Density of states at the Fermi level and Drude plasma energy of crystals with the rock-salt structure

The table below lists the density of states at the Fermi level and Drude plasma energy of 13 crystals with the rock-salt structure, all calculated with r2SCAN in the unnamed plane-wave code.

```
crystal  DOS at the Fermi level (states/eV per atom)  Drude plasma energy (eV)
YP                                              0.07                     1.724
ScP                                             0.10                     2.694
ScAs                                            0.11                     2.591
TiC                                             0.13                     3.835
ZrC                                             0.13                     3.220
ScSb                                            0.15                     2.625
TiSi                                            0.22                     2.128
TaC                                             0.31                     8.436
ZrN                                             0.33                     8.908
NbC                                             0.36                     7.676
TiN                                             0.41                     7.859
YS                                              0.45                     6.891
YSe                                             0.50                     6.472
```

The highest Drude plasma energy we found belongs to ZrN, at 8.908 eV. The lowest belongs to YP, at 1.724 eV. Crystals with a higher density of states at the Fermi level mostly also have a higher Drude plasma energy.

One case that goes against this is YSe compared with TaC. With a density of states at the Fermi level of 0.50 states/eV per atom against 0.31 states/eV per atom, YSe has the higher density of states at the Fermi level, but its Drude plasma energy of 6.472 eV is lower than the 8.436 eV of TaC. TiSi compared with ScP does not follow the tendency either. With 0.22 states/eV per atom against 0.10 states/eV per atom, TiSi has the higher density of states at the Fermi level, yet TiSi has a Drude plasma energy of 2.128 eV, which is lower than the 2.694 eV we got for ScP. The 3 crystals that contain scandium have a mean Drude plasma energy of 2.637 eV, compared with 5.715 eV for the others. Along ScP 2.694 eV, ScAs 2.591 eV, ScSb 2.625 eV, where one element moves down its group of the periodic table, the Drude plasma energy changes direction rather than rising or falling throughout.